This table gives mean nearest-neighbour distance and lattice parameter c for 6 crystals of space group P3m1. Calculations done in the unnamed code at the PBEsol+U level. Mean atomic mass is not a calculated result. It follows from the formula.

| crystal | mean nearest-neighbour distance (Å) | c (Å) | mean atomic mass (u) |
|---|---|---|---|
| Hg2TeSe | 2.6985 | 7.3208 | 151.94 |
| Zn2TeSe | 2.4954 | 6.8058 | 84.33 |
| MgZnSe2 | 2.4765 | 6.7139 | 61.91 |
| Pb2TeSe | 3.0044 | 6.3875 | 155.24 |
| SrCeO3 | 2.2820 | 5.9695 | 55.15 |
| ZnCdO2 | 2.0174 | 5.6121 | 52.45 |

Pb2TeSe has the largest mean nearest-neighbour distance in the table, 3.0044 Å. ZnCdO2 has the smallest, 2.0174 Å. Order by mean atomic mass and order by mean nearest-neighbour distance are identical here, row for row.